For 6 crystals that contain calcium I calculated the net spin moment per atom, mean nearest-neighbour distance, density and formation energy with PBEsol in VASP. The results are in the table that follows.

| crystal | structure | net moment per atom (μB) | mean nearest-neighbour distance (Å) | density (g/cm³) | formation energy (eV/atom) |
|---|---|---|---|---|---|
| CaTiCl5 | C2/c | 0.14 | 2.426 | 2.44 | -1.92 |
| CaMg9FeCo | P-6m2 | 0.18 | 2.776 | 2.48 | 0.14 |
| CaCoNiBi2 | I-4m2 | 0.19 | 2.731 | 8.74 | -0.09 |
| Ca3FeCu2O6 | P4/mmm | 0.27 | 2.045 | 4.77 | -1.94 |
| Ca3Mn2O8 | R-3m | 0.31 | 1.822 | 3.74 | -2.34 |
| CaCr2O4 | spinel | 0.86 | 2.029 | 4.27 | -2.31 |

CaMg9FeCo has the largest mean nearest-neighbour distance in the table, at 2.776 Å, and Ca3Mn2O8 the smallest mean nearest-neighbour distance, at 1.822 Å. Every crystal holds the same position whether the table is sorted by mean nearest-neighbour distance or by formation energy.